## Calculated bulk modulus, Young's modulus and mean nearest-neighbour distance of crystals with the rock-salt structure

Each row of the table below is one of 7 crystals with the rock-salt structure. The columns give the bulk modulus, Young's modulus and mean nearest-neighbour distance, which we calculated with LDA in GPAW 26.7.0.

```
crystal  bulk modulus (GPa)  Young's modulus (GPa)  mean nearest-neighbour distance (Å)
LaAs                     76                 110.68                                3.033
ScSb                     78                 104.07                                2.867
ScP                     111                 175.22                                2.600
CaO                     128                 211.58                                2.360
HfC                     269                 480.30                                2.290
NbC                     337                 556.27                                2.208
CrN                     347                 327.50                                1.996
```

We ranked the crystals twice, once by mean nearest-neighbour distance and once by bulk modulus. One ranking was the other turned upside down. Looking down the mean nearest-neighbour distance column, we found the largest value for LaAs (3.033 Å) and the smallest for CrN (1.996 Å).